The table lists the surface energy, work function, density of states near the Fermi level and mean nearest-neighbour distance of 19 films that contain aluminium. All values were calculated with r2SCAN in the unnamed code.

| crystal | crystal structure | film | surface energy (J/m²) | work function (eV) | DOS within 0.2 eV of the Fermi level (states/eV per atom) | mean nearest-neighbour distance (Å) |
|---|---|---|---|---|---|---|
| AlCo(110) | CsCl type | 10.0 Å | 2.45 | 4.941 | 0.5 | 2.4131 |
| AlNiCu2(110) | F-43m | 6.0 Å | 1.77 | 4.897 | 0.5 | 2.4350 |
| Al2CoRu(110) | Heusler | 4.2 Å | 2.62 | 4.805 | 1.1 | 2.4762 |
| Al3Ni2Au3(110) | P4mm | 4.6 Å | 0.99 | 4.676 | 0.5 | 2.5185 |
| Al3NiRu(110) | I4mm | 4.3 Å | 1.80 | 4.668 | 0.5 | 2.4487 |
| Al2Cu(100) | I4/mcm | 12.2 Å | 1.48 | 4.489 | 0.4 | 2.4840 |
| Al3Cu(010) | C2/m | 5.6 Å | 1.07 | 4.453 | 0.4 | 2.5872 |
| Al5Fe3(110) | P4/mmm | 4.1 Å | 1.51 | 4.404 | 0.5 | 2.5185 |
| Zn2Al7(10-10) | P-31m | 4.2 Å | 1.02 | 4.373 | 0.4 | 2.7794 |
| Al2CoNi(001) | P2_1 | 4.6 Å | 2.10 | 4.229 | 0.8 | 2.3402 |
| TiAl2(100) | Cmmm | 9.8 Å | 1.89 | 4.224 | 0.6 | 2.7350 |
| TiAl4Mo(001) | C2/m | 18.1 Å | 1.79 | 4.224 | 0.4 | 2.6491 |
| Ta2AlC(10-10) | P6_3/mmc | 10.6 Å | 3.17 | 4.217 | 0.4 | 2.3019 |
| Ti3Al2Mo(10-10) | P-3m1 | 7.7 Å | 2.41 | 3.967 | 0.8 | 2.6620 |
| LiAl3(111) | Cu3Au type | 20.9 Å | 0.86 | 3.963 | 0.4 | 2.8033 |
| BaAl4(100) | I4/mmm | 6.8 Å | 0.89 | 3.618 | 0.6 | 2.8638 |
| MnAl2Si(10-10) | P6_3/mmc | 3.4 Å | 2.21 | 3.525 | 0.4 | 2.2243 |
| Th2Al(101) | I4/mcm | 9.0 Å | 1.28 | 3.190 | 1.1 | 3.0605 |
| ThAlRh(10-10) | P-62m | 12.3 Å | 1.54 | 2.807 | 0.6 | 2.7290 |

Th2Al(101) has the largest mean nearest-neighbour distance in the table, at 3.0605 Å. MnAl2Si(10-10) has the smallest mean nearest-neighbour distance, at 2.2243 Å. In most cases, a larger mean nearest-neighbour distance goes with a lower surface energy. There may be exceptions. TiAl2(100) and Al2Cu(100) go against this trend. The mean nearest-neighbour distance of TiAl2(100) is larger (2.7350 Å against 2.4840 Å). But its surface energy is higher (1.89 J/m² against 1.48 J/m²). Ti3Al2Mo(10-10) and AlNiCu2(110) do not follow the trend either. The surface energy of Ti3Al2Mo(10-10) (2.41 J/m²) is higher than the surface energy of AlNiCu2(110) (1.77 J/m²). This is even though the mean nearest-neighbour distance of Ti3Al2Mo(10-10) (2.6620 Å) is larger than that of AlNiCu2(110) (2.4350 Å).